# Results for films with (001) faces that contain ruthenium: surface energy and density of states near the Fermi level

This table contains 10 films with (001) faces that contain ruthenium together with their surface energy and density of states near the Fermi level. None of the values were taken from elsewhere, since I calculated all of them with PBEsol in Quantum ESPRESSO.

```
crystal        crystal structure    film  surface energy (J/m²)  DOS within 0.2 eV of the Fermi level (states/eV per atom)
Ru(001)                      fcc  15.1 Å                    3.5                                                       1.31
PtRu2(001)                  Immm   4.1 Å                    3.4                                                       1.72
CoRu3(001)                  C2/m   4.6 Å                    3.2                                                       1.52
RhRu(001)                   C2/m  12.3 Å                    3.0                                                       1.34
Ni3Ru(001)                  Pmmn   8.6 Å                    2.8                                                       2.06
Ru2Si(001)                  Pnma   7.4 Å                    2.7                                                       0.96
NiRuSiGe(001)               P2_1   9.3 Å                    2.0                                                       0.46
RuO2(001)                 rutile  10.8 Å                    2.0                                                       0.44
Mg3Ru2(001)               P4_132   3.4 Å                    1.6                                                       1.07
SrRuO3(001)                 Pnma   8.3 Å                    1.3                                                       0.86
```

As far as I can see, the surface energy tends to be higher where the density of states near the Fermi level is higher, with some exceptions. I noticed at least one case that does not fit. With 2.06 states/eV per atom, the density of states near the Fermi level of Ni3Ru(001) is higher than the 1.31 states/eV per atom of Ru(001), but the surface energy of Ni3Ru(001) is lower, at 2.8 J/m² against 3.5 J/m². I found the highest density of states near the Fermi level for Ni3Ru(001), at 2.06 states/eV per atom, while the lowest belongs to RuO2(001), at 0.44 states/eV per atom.